### Calculated Young's modulus, bulk modulus, density and volume per atom for crystals of two elements

For 7 crystals of two elements I calculated the Young's modulus, bulk modulus, density and volume per atom with revPBE, using SIESTA 5.4.2. The results are in the table.

| crystal | Young's modulus (GPa) | bulk modulus (GPa) | density (g/cm³) | volume per atom (Å³) |
|---|---|---|---|---|
| SiC (P6_3mc) | 437 | 210.74 | 3.1 | 10.66 |
| CuPt3 (Cu3Au type) | 162 | 203.14 | 17.9 | 15.01 |
| Pd3Pt (Cu3Au type) | 138 | 178.51 | 13.8 | 15.51 |
| Al2Ir (P4/mmm) | 183 | 145.66 | 7.8 | 17.42 |
| Al2Ru (P4/mmm) | 181 | 127.64 | 5.0 | 17.28 |
| Li3Hg (Fm-3m) | 32 | 33.15 | 5.4 | 16.95 |
| Ba3Sr (Fm-3m) | 35 | 19.75 | 3.6 | 57.02 |

There was a general tendency for a larger volume per atom to go with a lower bulk modulus. One exception was Al2Ir: its volume per atom was larger than that of Li3Hg (17.42 Å³ against 16.95 Å³), yet its bulk modulus was higher (145.66 GPa against 33.15 GPa). Similar volume per atom did not mean similar bulk modulus here: Al2Ru and Li3Hg had 17.28 Å³ and 16.95 Å³, but 127.64 GPa and 33.15 GPa.

Measured volumes are usually slightly smaller than those from revPBE, so its densities come out slightly too low.